# Crystals of three elements compared by density and volume per atom

For 7 crystals of three elements, the density and volume per atom were computed with vdW-DF-cx, using VASP. The results are given in the table. Unlike the other columns, the mean atomic mass follows from the chemical formula and needs no calculation.

| crystal | structure | density (g/cm³) | volume per atom (Å³) | mean atomic mass (u) |
|---|---|---|---|---|
| CaTiO3 | cubic perovskite | 3.94 | 11.445 | 27.19 |
| TiSeS | P3m1 | 4.47 | 19.697 | 52.97 |
| ZrSeS | P3m1 | 4.80 | 23.323 | 67.42 |
| InBN2 | P3m1 | 6.09 | 10.471 | 38.41 |
| NbVC | P3m1 | 6.96 | 12.403 | 51.95 |
| HfSeS | P3m1 | 6.97 | 22.982 | 96.51 |
| TaMoSe4 | P-6m2 | 7.93 | 20.688 | 98.80 |

The volume per atom and the mean atomic mass tend to go together in this table: a larger volume per atom usually comes with a higher mean atomic mass. The trend does not hold for ZrSeS and TaMoSe4. The volume per atom is 23.323 Å³ for ZrSeS and 20.688 Å³ for TaMoSe4, while the mean atomic mass is 67.42 u and 98.80 u respectively, so the mean atomic mass of ZrSeS is lower.